Computed substitution energy, distance to the site's neighbours and maximum atomic spin moment, iridium-doped crystals

This table holds the substitution energy, distance to the site's neighbours and maximum atomic spin moment of 17 iridium-doped crystals, calculated with PBEsol in the unnamed code.

\begin{tabular}{lrrrrr}
\hline
crystal & crystal structure & defect & substitution energy (eV) & mean distance to neighbours (Å) & max. spin moment of an atom (μB) \\
\hline
AlFeCo2 & Heusler & Ir-doped, cell of 32 atoms & -0.1 & 2.51 & 2.77 \\
FeAs2 & Pnnm & Ir-doped, cell of 24 atoms & -0.1 & 2.45 & 0.44 \\
TaInO4 & P2/c & Ir-doped, cell of 24 atoms & 8.6 & 1.97 & 0.85 \\
Ni3Pt & Cu3Au type & Ir-doped, cell of 32 atoms & 0.4 & 2.53 & 0.67 \\
Co & hcp & Ir-doped, cell of 36 atoms & 0.2 & 2.49 & 1.70 \\
LiNbO3 & R3c & Ir-doped, cell of 40 atoms & 7.9 & 1.96 & 0.87 \\
Si3N4 & P6\_3/m & Ir-doped, cell of 42 atoms & 7.5 & 1.97 & 0.35 \\
TiAlCo2 & Heusler & Ir-doped, cell of 32 atoms & -0.6 & 2.56 & 0.65 \\
La2MgCoO6 & R-3 & Ir-doped, cell of 40 atoms & 0.6 & 1.94 & 0.87 \\
SiO2 & P3\_221 & Ir-doped, cell of 27 atoms & 10.0 & 1.89 & 0.43 \\
TiCo3 & Cu3Au type & Ir-doped, cell of 32 atoms & -0.6 & 2.55 & 0.36 \\
MnAlCo2 & Heusler & Ir-doped, cell of 32 atoms & -0.3 & 2.51 & 2.63 \\
LiLa2FeO6 & R-3 & Ir-doped, cell of 40 atoms & 2.0 & 1.93 & 2.13 \\
NbAlCo2 & Heusler & Ir-doped, cell of 32 atoms & -0.2 & 2.62 & 1.09 \\
AlRu & CsCl type & Ir-doped, cell of 32 atoms & 2.1 & 2.59 & 0.37 \\
SrTiO3 & cubic perovskite & Ir-doped, cell of 40 atoms & 7.6 & 1.97 & 0.48 \\
TaCo2 & cubic Laves & Ir-doped, cell of 24 atoms & -0.2 & 2.43 & 0.36 \\
\hline
\end{tabular}

The distance to the site's neighbours ranges from 1.89 Å for Ir-doped SiO2 to 2.62 Å for Ir-doped NbAlCo2. Sorting by distance to the site's neighbours roughly reverses the order by substitution energy, since larger distances to the site's neighbours tend to come with lower substitution energies. I note Ir-doped AlRu against Ir-doped TaCo2 as an exception: the distance to the site's neighbours is 2.59 Å vs. 2.43 Å, so the distance to the site's neighbours of Ir-doped AlRu is larger, while its substitution energy, 2.1 eV, is higher than the -0.2 eV I get for Ir-doped TaCo2. Likewise, Ir-doped TaInO4 does not follow the trend when set against Ir-doped LiLa2FeO6: with 1.97 Å its distance to the site's neighbours is larger than the 1.93 Å of Ir-doped LiLa2FeO6, and still its substitution energy is higher (8.6 eV vs. 2.0 eV). Taking only the 6 crystals that contain oxygen, I get a mean distance to the site's neighbours of 1.94 Å, against 2.47 Å for all other entries.

I treat the defects as neutral and take the energies for exchange of atoms with the pure elements.